Here we compare band gaps for 8 crystals that contain oxygen. The values come from calculations with PBE, run in GPAW. The structures were relaxed beforehand with PBEsol, a different method. Unlike the other values, the mean atomic mass is not computed. It is read off the formula.

```
crystal	band gap (eV)	mean atomic mass (u)
Sr2TaBiO6 (Pmm2)	1.818	66.12
Ba2SrIrO6 (Fm-3m)	0.000	65.05
TaNbO4 (P2_1/c)	0.000	56.31
SnO2 (P6_422)	2.010	50.24
Sr2ZrSnO6 (Fm-3m)	4.283	48.12
SrZrO3 (Cmcm)	3.618	45.37
BaMoP2O8 (P-3m1)	0.000	35.27
Mg3SO2 (P-3m1)	0.409	22.83
```

A mean band gap of 2.430 eV holds for the 4 crystals that contain strontium. The remaining crystals average 0.605 eV. Band gap and mean atomic mass do not follow each other in any clear way in this set.

Band gaps calculated with PBE are usually smaller than measured ones.